Values of band gaps are given for 7 crystals of space group Amm2. They were obtained from r2SCAN calculations run in VASP 6.6.1. Crystal structures were relaxed beforehand with PBE. The mean atomic mass is fixed by the formula and does not depend on the calculations.

```
crystal    mean atomic mass (u)  band gap (eV)
Pd2Pt4Ge3                   135           0.00
Au2PbSbP                    151           0.00
CoPtB2                       69           0.00
NbPb2BiO6                    81           2.15
ScNbSn2O6                    47           2.71
Ta3NbO10                     57           3.05
TaVIn2O8                     49           3.54
```

The 4 crystals that contain oxygen have a mean band gap of 2.86 eV, the remaining ones 0.00 eV. The table shows a broad inverse relation between mean atomic mass and band gap: a higher mean atomic mass usually accompanies a smaller band gap. An exception is NbPb2BiO6: its mean atomic mass is higher than that of CoPtB2 (81 u against 69 u), yet its band gap is larger (2.15 eV against 0.00 eV).